### Computed shear modulus, bulk modulus, Debye temperature and longitudinal speed of sound for crystals of space group R3

The values in the table below are the shear modulus, bulk modulus, Debye temperature and longitudinal speed of sound of 11 crystals of space group R3, calculated with MACE-MPA-0 using MACE.

| crystal | shear modulus (GPa) | bulk modulus (GPa) | elastic Debye temperature (K) | longitudinal speed of sound (km/s) |
|---|---|---|---|---|
| Mg2ZrSiO6 | 86.73 | 141.1 | 685.69 | 7.78 |
| AlGa3O6 | 100.41 | 210.7 | 654.05 | 7.76 |
| TaWMoN3 | 183.16 | 428.3 | 563.95 | 7.06 |
| YAlGaInO6 | 75.75 | 142.5 | 531.25 | 6.41 |
| Co4SiGe3 | 90.38 | 181.0 | 477.27 | 6.01 |
| SrHfFe2O6 | 56.09 | 138.0 | 427.71 | 5.76 |
| Cr2BiSbO6 | 26.39 | 140.6 | 283.62 | 5.11 |
| Mn3FeGe4 | 71.38 | 107.9 | 416.59 | 5.06 |
| LiTaNbAgO6 | 49.62 | 101.9 | 394.85 | 5.01 |
| NiSiBi2O6 | 62.36 | 121.4 | 394.65 | 4.88 |
| NaTaNbAgO6 | 28.90 | 77.4 | 305.02 | 4.39 |

The bulk modulus ranges from 77.4 GPa for NaTaNbAgO6 up to 428.3 GPa for TaWMoN3. The longitudinal speed of sound follows the bulk modulus fairly well, in the sense that crystals whose bulk modulus is higher mostly have a higher longitudinal speed of sound too. Not every pair fits, though. TaWMoN3 has a bulk modulus of 428.3 GPa and Mg2ZrSiO6 one of 141.1 GPa, so TaWMoN3 is the one with the higher bulk modulus, and still its longitudinal speed of sound of 7.06 km/s is lower than the 7.78 km/s of Mg2ZrSiO6. Averaged over the 8 crystals that contain oxygen, the bulk modulus is 134.2 GPa, compared with 239.1 GPa for the rest. With a bulk modulus of 141.1 GPa, Mg2ZrSiO6 is almost level with Cr2BiSbO6 at 140.6 GPa, but the longitudinal speed of sound is 7.78 km/s for Mg2ZrSiO6 and 5.11 km/s for Cr2BiSbO6.